## Lattice parameter a and Young's modulus of crystals of space group I2_12_12_1 that contain carbon

Below are the calculated lattice parameter a and Young's modulus of 6 crystals of space group I2_12_12_1 that contain carbon. The calculations used PET-OMat-S as implemented in UPET.

| crystal | a (Å) | Young's modulus (GPa) |
|---|---|---|
| MgZnC2N4 | 5.50 | 51.2 |
| ZnSnTeC | 5.37 | 87.5 |
| SiGePbC | 5.17 | 95.6 |
| GeSn2C | 5.64 | 98.6 |
| Si2GeC | 5.01 | 219.8 |
| SiC | 4.40 | 274.7 |

Crystals with a larger lattice parameter a tend to have a lower Young's modulus, though not in every case. The comparison of GeSn2C with ZnSnTeC runs against the tendency: the lattice parameter a of GeSn2C is larger (5.64 Å against 5.37 Å), whereas its Young's modulus is higher (98.6 GPa against 87.5 GPa).